## Crystals of space group P2/m that contain cadmium: calculated band gaps

Using Quantum ESPRESSO at the PBE level, I obtained the band gaps for 6 crystals of space group P2/m that contain cadmium, as tabulated below. Unlike the other columns, the mean atomic mass requires no calculation and is derived from the formula alone.

```
crystal       band gap (eV)  mean atomic mass (u)
Al5Cd                  0.00                  41.2
VAlCd4O8               0.44                  46.8
Cd4SiSnO8              0.47                  51.7
MgCdB4C4               0.52                  22.8
Mg7CdO8                2.97                  25.7
SrLi8CdB4O12           3.57                  18.9
```

Crystals with a larger band gap tend to have a lower mean atomic mass. An exception is found for Cd4SiSnO8 and Al5Cd: the band gap of Cd4SiSnO8 is larger (0.47 eV against 0.00 eV), yet its mean atomic mass is higher (51.7 u against 41.2 u). In terms of band gap, SrLi8CdB4O12 (3.57 eV) and Al5Cd (0.00 eV) mark the two ends of the set.